For 17 crystals of space group R32 I ran PBE calculations in GPAW 26.7.0 to get the formation energy, band gap and density. The values are in the table. Unlike the other columns, the mean atomic mass is not computed but read off the formula.

| crystal | mean atomic mass (u) | formation energy (eV/atom) | band gap (eV) | density (g/cm³) |
|---|---|---|---|---|
| Zr3Te2S | 93.49 | −1.064 | 0.000 | 7.031 |
| Ca2Si3C | 29.40 | −0.100 | 0.000 | 2.715 |
| MgHfAl2O6 | 35.28 | −2.901 | 3.704 | 6.038 |
| Ba3Al3SiGe2 | 74.03 | −0.445 | 0.000 | 4.307 |
| SrTiAl2O6 | 28.54 | −2.748 | 1.872 | 4.533 |
| W2MoC3 | 83.28 | −0.212 | 0.000 | 13.214 |
| GaInS3 | 56.14 | −0.514 | 0.168 | 4.486 |
| Nb3V3As2 | 72.67 | −0.362 | 0.000 | 7.940 |
| Ag3SI | 96.51 | −0.119 | 0.264 | 6.457 |
| GaInTe3 | 113.47 | −0.168 | 0.000 | 6.083 |
| SrZrAl2O6 | 32.88 | −2.951 | 3.477 | 5.167 |
| YAlO3 | 32.78 | −3.081 | 4.182 | 4.677 |
| AlInSe3 | 75.74 | −0.608 | 0.000 | 5.292 |
| NbRu11 | 100.39 | −0.033 | 0.000 | 11.859 |
| Nb3V3Ga2 | 71.37 | −0.149 | 0.000 | 7.587 |
| SrHfAl2O6 | 41.61 | −2.933 | 3.632 | 6.553 |
| ScAlO3 | 23.99 | −3.167 | 4.399 | 3.853 |

I see a tendency for the formation energy to be lower where the band gap is larger. Ag3SI and Zr3Te2S do not fit the trend: band gap 0.264 eV against 0.000 eV, yet formation energy −0.119 eV/atom against −1.064 eV/atom, so the formation energy of Ag3SI is higher.